## Computed mean nearest-neighbour distance, maximum atomic spin moment and density for crystals that contain tantalum

Calculated mean nearest-neighbour distance, maximum atomic spin moment and density for 6 crystals that contain tantalum follow. Method: PBE, program: unnamed code.

| crystal | structure | mean nearest-neighbour distance (Å) | max. spin moment of an atom (μB) | density (g/cm³) |
|---|---|---|---|---|
| TaCo2O4 | Imma | 1.9949 | 2.24 | 7.512 |
| TaFe2 | P6_3/mmc | 2.5208 | 1.36 | 12.487 |
| TiTaNbCo9 | Amm2 | 2.5478 | 0.87 | 9.854 |
| TaAl2Co3 | Pmma | 2.5436 | 0.70 | 8.906 |
| HfTaAl4Co6 | Pmm2 | 2.5404 | 0.61 | 8.762 |
| Ba2TaRuO6 | P4/mmm | 2.1676 | 0.60 | 7.949 |

- Mean nearest-neighbour distance and density tend to rise together: where mean nearest-neighbour distance is larger, density is usually higher.
- Compare TaAl2Co3 and TaFe2: mean nearest-neighbour distance is 2.5436 Å and 2.5208 Å, density is 8.906 g/cm³ and 12.487 g/cm³. So TaAl2Co3 has the larger mean nearest-neighbour distance but the lower density.
- Mean nearest-neighbour distance ranges from 1.9949 Å for TaCo2O4 to 2.5478 Å for TiTaNbCo9.